## Table of density, volume per atom and density of states near the Fermi level for crystals of four elements

What follows is a table of density, volume per atom and density of states near the Fermi level for 9 crystals of four elements, computed with SCAN+rVV10 in VASP. I should add that the mean atomic mass was not calculated in the runs. You get it from the formula alone.

| crystal | structure | mean atomic mass (u) | density (g/cm³) | volume per atom (Å³) | DOS within 0.2 eV of the Fermi level (states/eV per atom) |
|---|---|---|---|---|---|
| AlBPN | Pmc2_1 | 21 | 3.2 | 10.66 | 0.18 |
| Zr2Ti2C3N | R-3m | 41 | 6.0 | 11.38 | 0.22 |
| Zr2V2C3N | R-3m | 42 | 6.4 | 10.76 | 0.51 |
| Zr2Mo2C3N | R-3m | 53 | 7.7 | 11.45 | 0.35 |
| TaSi3Ge3C | P3m1 | 62 | 5.6 | 18.38 | 0.26 |
| TiTaPb2O6 | P4/mmm | 74 | 9.7 | 12.71 | 0.31 |
| GaInSbP | P3m1 | 84 | 5.2 | 26.96 | 0.14 |
| GaInSbAs | P3m1 | 95 | 5.6 | 28.35 | 0.09 |
| NiAuPdSn | P3m1 | 120 | 11.4 | 17.56 | 0.47 |

As a rough guide, the crystals whose density is higher are mostly also the ones whose density of states near the Fermi level is higher. An example that does not fit is TiTaPb2O6, whose density of 9.7 g/cm³ is higher than the 6.4 g/cm³ of Zr2V2C3N, while its density of states near the Fermi level, at 0.31 states/eV per atom, is lower than the 0.51 states/eV per atom of Zr2V2C3N. The density of states near the Fermi level is highest for Zr2V2C3N (0.51 states/eV per atom) and lowest for GaInSbAs (0.09 states/eV per atom).